# Crystals of two elements: bulk modulus, Young's modulus and density

Here we collect the bulk modulus, Young's modulus and density of 13 crystals of two elements. The values come from calculations with PBE+D3(BJ), run in VASP 6.6.1. The mean atomic mass is not a calculated result. It follows from the formula.

```
crystal             bulk modulus (GPa)  mean atomic mass (u)  Young's modulus (GPa)  density (g/cm³)
GeS2 (P4_2/nmc)                   32.3                    46                  46.84            3.464
SnS2 (CdI2 type)                  35.8                    61                  57.21            4.494
AsP (R3m)                         60.9                    53                 115.85            4.815
MoS2 (R-3m)                       58.2                    53                 116.56            5.258
InS (C2/m)                        35.7                    73                  49.76            5.297
InTe (R3m)                        23.8                   121                  34.16            5.722
VSe2 (CdI2 type)                  40.7                    70                  81.12            6.157
CdO (zinc blende)                 97.9                    64                  41.99            6.372
CdSe (P3_221)                     22.4                    96                  40.82            6.567
HgSe (wurtzite)                   47.8                   140                  33.14            7.840
HgSe (zinc blende)                48.4                   140                  34.60            7.851
BiSe (P2_1/c)                     32.3                   144                  30.98            8.051
HfTe2 (P6_3mc)                    30.1                   145                  48.62            8.227
```

- The density is highest for HfTe2, at 8.227 g/cm³. It is lowest for GeS2, at 3.464 g/cm³.
- The mean atomic mass tends to follow the density. When the density is higher, the mean atomic mass is mostly higher.
- CdO and InS break the pattern. The density is 6.372 g/cm³ for CdO and 5.297 g/cm³ for InS. The mean atomic mass is 64 u for CdO and 73 u for InS, so that of CdO is lower.
- The volume per atom of InS is 23.02 Å³, against 16.73 Å³ for CdO. This explains why InS is the less dense of the two, even with its heavier atoms.
- Crystals that contain sulfur number 4. On average their density is 4.628 g/cm³, against 6.845 g/cm³ for the others.